We calculated band gaps for 6 crystals with the wurtzite structure that contain germanium. The method was r2SCAN. The program was GPAW 26.7.0. The results are listed below. The column of mean atomic mass comes from the chemical formula alone.

```
crystal  band gap (eV)  mean atomic mass (u)
RhGe             0.000                  87.8
GeC              2.708                  42.3
GePb             0.000                 139.9
GeSe             0.896                  75.8
GeSn             0.000                  95.7
GeS              0.956                  52.3
```

A higher mean atomic mass tends to go with a smaller band gap.